Calculated density of states near the Fermi level and work function of films with (110) faces

Here we look at 9 films with (110) faces. Their density of states near the Fermi level and work function, as listed below, are results of calculations with PBE, performed in CP2K.

<table>
<tr><th>crystal</th><th>crystal structure</th><th>film</th><th>DOS within 0.2 eV of the Fermi level (states/eV per atom)</th><th>work function (eV)</th></tr>
<tr><td>Mo(110)</td><td>–</td><td>9 Å, Mo at the surface</td><td>0.95</td><td>4.82</td></tr>
<tr><td>Ti2SiGe(110)</td><td>–</td><td>7 Å, Ge at the surface</td><td>0.86</td><td>4.49</td></tr>
<tr><td>TiSi(110)</td><td>rock salt</td><td>9.0 Å</td><td>0.70</td><td>4.49</td></tr>
<tr><td>TiAlNi2(110)</td><td>Heusler</td><td>8.3 Å</td><td>0.74</td><td>4.35</td></tr>
<tr><td>TaAlRu2(110)</td><td>P4/mmm</td><td>8.8 Å</td><td>0.58</td><td>4.79</td></tr>
<tr><td>TiC(110)</td><td>rock salt</td><td>9.2 Å</td><td>0.37</td><td>3.80</td></tr>
<tr><td>LiInO(110)</td><td>P4/mmm</td><td>10.7 Å</td><td>0.18</td><td>4.11</td></tr>
<tr><td>Al2Fe3Ni5(110)</td><td>–</td><td>9 Å, Al at the surface</td><td>0.77</td><td>4.43</td></tr>
<tr><td>TiNbSi4(110)</td><td>F222</td><td>6.3 Å</td><td>0.60</td><td>4.30</td></tr>
</table>

- Among these crystals, the density of states near the Fermi level is highest for Mo(110) and lowest for LiInO(110), with values of 0.95 states/eV per atom and 0.18 states/eV per atom respectively.
- There is a general tendency for the density of states near the Fermi level to be higher where the work function is larger.
- The trend does not hold for TaAlRu2(110) and TiAlNi2(110). Although the work function of TaAlRu2(110) is larger (4.79 eV compared with 4.35 eV), its density of states near the Fermi level of 0.58 states/eV per atom is lower than the 0.74 states/eV per atom of TiAlNi2(110).
- Although Mo(110) and TaAlRu2(110) have almost equal work function, 4.82 eV and 4.79 eV, their values of density of states near the Fermi level are clearly different, 0.95 states/eV per atom and 0.58 states/eV per atom.